**Calculated minimum direct gap and surface energy of films that contain nitrogen**

We consider 10 films that contain nitrogen. For each of them, minimum direct gap and surface energy were calculated with r2SCAN, using VASP 6.6.1.

```
crystal         crystal structure    film  minimum direct gap (eV)  surface energy (J/m²)
Sc3AlN4(11-20)               R-3m   4.7 Å                    0.294                   3.17
MgSiN2(11-20)                R-3m   4.2 Å                    0.856                   2.86
SiGeSnN4(010)              P2_1/m   7.9 Å                    0.458                   2.01
Ge2SnN4(010)               P2_1/m   8.0 Å                    0.494                   1.93
AlGaIn4N6(010)                 Cm  10.2 Å                    1.000                   1.67
CuPN2(110)                  I-42d   6.2 Å                    1.898                   1.61
AlN(001)                rock salt  14.2 Å                    3.888                   1.55
NaTaN2(11-20)                R-3m   6.2 Å                    1.870                   1.51
YGaIn2N4(010)                  Cm   8.9 Å                    0.922                   1.26
B3P2N(100)                   Imm2   6.0 Å                    1.591                   1.24
```

Compare any two crystals in the table. In most cases, the one with the larger minimum direct gap has the lower surface energy. An example against the trend is CuPN2(110) compared with YGaIn2N4(010). With 1.898 eV against 0.922 eV, CuPN2(110) has the larger minimum direct gap. Its surface energy, however, is higher: 1.61 J/m² against 1.26 J/m². Look at the column for the minimum direct gap. Its largest entry, 3.888 eV, is that of AlN(001). Its smallest entry, 0.294 eV, is that of Sc3AlN4(11-20).